**Bulk modulus and lattice parameter c across crystals of space group P31m that contain arsenic**

We look at 10 crystals of space group P31m that contain arsenic. Their bulk modulus and lattice parameter c were calculated with GFN1-xTB. The code was tblite.

\begin{tabular}{lrr}
\hline
crystal & bulk modulus (GPa) & c (Å) \\
\hline
Al6As3P2N & 70.73 & 6.2229 \\
Al3Ga2BAs6 & 72.57 & 6.3601 \\
Ga6As3P2N & 65.24 & 6.4085 \\
Al6AsP5 & 69.26 & 6.4415 \\
Al6SbAs3P2 & 69.97 & 6.5138 \\
Al5GaAs6 & 65.38 & 6.5272 \\
Ga5InAs3P3 & 65.50 & 6.6576 \\
AlGa5As6 & 51.12 & 6.6769 \\
AlGa2In3As3P3 & 64.39 & 6.7835 \\
In6As3P2N & 58.75 & 6.8440 \\
\hline
\end{tabular}

Compare bulk modulus and lattice parameter c. In most cases, the crystal with the higher bulk modulus has the smaller lattice parameter c. The tendency does not hold for Al6SbAs3P2 and Ga6As3P2N. The bulk modulus is 69.97 GPa for Al6SbAs3P2 and 65.24 GPa for Ga6As3P2N. The lattice parameter c is 6.5138 Å for Al6SbAs3P2 and 6.4085 Å for Ga6As3P2N, so larger for Al6SbAs3P2.

Not all of these crystals need to exist in practice. Calculations like these do not settle that, and some are only on paper.